**Results for crystals of two elements: elastic constant C44 and Young's modulus**

The table lists the elastic constant C44 and Young's modulus of 7 crystals of two elements, calculated with bond-order in LAMMPS 22 Jul 2025.

```
crystal             C44 (GPa)  Young's modulus (GPa)
GaAs (wurtzite)          37.6                  103.8
GaAs (zinc blende)       47.8                  103.8
ZnTe (wurtzite)          19.4                   57.4
ZnTe (zinc blende)       26.3                   56.2
CdSe (zinc blende)       22.8                   49.7
CdTe (wurtzite)          14.1                   41.5
CdTe (zinc blende)       19.7                   41.4
```

The 4 crystals that contain tellurium have a mean Young's modulus of 49.1 GPa, the others one of 85.8 GPa. Crystals with a higher elastic constant C44 mostly have a higher Young's modulus as well. CdSe and ZnTe (wurtzite) run against this tendency: CdSe has the higher elastic constant C44 (22.8 GPa against 19.4 GPa), yet its Young's modulus is lower, 49.7 GPa against 57.4 GPa.